Crystals of three elements: shear modulus, bulk modulus and density

Here I have collected shear modulus, bulk modulus and density for 11 crystals of three elements. All values were calculated with SevenNet-l3i5+D3(BJ), using SevenNet.

<table>
<tr><th>crystal</th><th>structure</th><th>shear modulus (GPa)</th><th>bulk modulus (GPa)</th><th>density (g/cm³)</th></tr>
<tr><td>LuAl3O6</td><td>R-3</td><td>97</td><td>200.4</td><td>6.0</td></tr>
<tr><td>KNaSe</td><td>half-Heusler</td><td>6</td><td>21.4</td><td>2.5</td></tr>
<tr><td>Al4SbAs3</td><td>P3m1</td><td>26</td><td>64.2</td><td>3.9</td></tr>
<tr><td>SrMg3O4</td><td>Pm-3m</td><td>84</td><td>116.7</td><td>3.9</td></tr>
<tr><td>TiPtS4</td><td>P2/m</td><td>28</td><td>61.6</td><td>5.7</td></tr>
<tr><td>MgSn5O6</td><td>Pmm2</td><td>21</td><td>36.4</td><td>5.6</td></tr>
<tr><td>ZrHfCl8</td><td>P2</td><td>7</td><td>12.1</td><td>3.3</td></tr>
<tr><td>GaIn7Se8</td><td>Cm</td><td>12</td><td>28.1</td><td>5.4</td></tr>
<tr><td>Ca4PdS6</td><td>R-3c</td><td>24</td><td>57.6</td><td>3.4</td></tr>
<tr><td>HfGeO4</td><td>Cmmm</td><td>110</td><td>219.4</td><td>7.9</td></tr>
<tr><td>Y2AlN3</td><td>Immm</td><td>91</td><td>169.2</td><td>5.4</td></tr>
</table>

HfGeO4 has the highest shear modulus here, at 110 GPa, and KNaSe the lowest, at 6 GPa. In most pairs of crystals, the one with the higher bulk modulus also has the higher shear modulus. The tendency does not hold for KNaSe and ZrHfCl8. Although KNaSe has the higher bulk modulus, 21.4 GPa compared with 12.1 GPa, its shear modulus of 6 GPa is lower than the 7 GPa of ZrHfCl8. The mean shear modulus is 78 GPa for the 4 crystals that contain oxygen and 28 GPa for the rest.